This entry lists 10 crystals of two elements together with their minimum direct gaps, which I obtained from PW91 calculations in FLEUR MaX-R8.1. I used structures relaxed with PBE+D3(BJ) as input for these calculations. Mean atomic masses follow from the formulas and are given here only for comparison.

```
crystal  structure  minimum direct gap (eV)  mean atomic mass (u)
MgCl2    CdI2 type                     5.58                    32
MoS2      P6_3/mmc                     1.70                    53
CdCl2         R-3m                     3.61                    61
Sb2S3         R-3m                     0.21                    68
HfS2     CdI2 type                     1.78                    81
MoSe2     P6_3/mmc                     1.46                    85
SnSe2    CdI2 type                     0.80                    92
HfSe2    CdI2 type                     1.35                   112
WSe2      P6_3/mmc                     1.57                   114
InTe           R3m                     0.20                   121
```

MgCl2 has the largest minimum direct gap in the table, 5.58 eV, and InTe the smallest, 0.20 eV. Crystals with a larger minimum direct gap mostly have a lower mean atomic mass, though not without exceptions. An exception I find is WSe2, whose minimum direct gap (1.57 eV) is larger than that of Sb2S3 (0.21 eV) while its mean atomic mass (114 u) is higher than that of Sb2S3 (68 u).